# The maximum zone-centre phonon frequency without LO shift and band gap of crystals that contain tin

This table covers 10 crystals that contain tin. Its columns show the maximum zone-centre phonon frequency without LO shift and band gap. Each value is the result of a calculation with PBEsol, done in the unnamed plane-wave code.

```json
[
  {"crystal": "SnPb3", "structure": "C2/m", "max. phonon at Γ, no LO shift (cm⁻¹)": 95.03, "band gap (eV)": 0.0},
  {"crystal": "Ge2SnPb", "structure": "Pmm2", "max. phonon at Γ, no LO shift (cm⁻¹)": 222.51, "band gap (eV)": 0.0},
  {"crystal": "Si3Sn2Pb3", "structure": "P3m1", "max. phonon at Γ, no LO shift (cm⁻¹)": 513.30, "band gap (eV)": 0.0},
  {"crystal": "Pt7Sn", "structure": "Fm-3m", "max. phonon at Γ, no LO shift (cm⁻¹)": 192.73, "band gap (eV)": 0.0},
  {"crystal": "Si5Sn", "structure": "R32", "max. phonon at Γ, no LO shift (cm⁻¹)": 310.33, "band gap (eV)": 0.0},
  {"crystal": "Ge2SnN4", "structure": "Cc", "max. phonon at Γ, no LO shift (cm⁻¹)": 833.12, "band gap (eV)": 0.8},
  {"crystal": "SiGe2SnO8", "structure": "Cmm2", "max. phonon at Γ, no LO shift (cm⁻¹)": 832.78, "band gap (eV)": 1.7},
  {"crystal": "Ge2SnO6", "structure": "C2/c", "max. phonon at Γ, no LO shift (cm⁻¹)": 940.79, "band gap (eV)": 2.2},
  {"crystal": "ZrHf2SnO8", "structure": "Pmm2", "max. phonon at Γ, no LO shift (cm⁻¹)": 669.62, "band gap (eV)": 2.6},
  {"crystal": "Si3SnO8", "structure": "Cmmm", "max. phonon at Γ, no LO shift (cm⁻¹)": 892.19, "band gap (eV)": 3.4}
]
```

As a rule, the band gap goes up with the maximum zone-centre phonon frequency without LO shift. It is a tendency, not a law. Ge2SnN4 and ZrHf2SnO8 go against the trend. The maximum zone-centre phonon frequency without LO shift is 833.12 cm⁻¹ for Ge2SnN4 and 669.62 cm⁻¹ for ZrHf2SnO8. But the band gap is 0.8 eV for Ge2SnN4 and 2.6 eV for ZrHf2SnO8, so it is smaller for Ge2SnN4.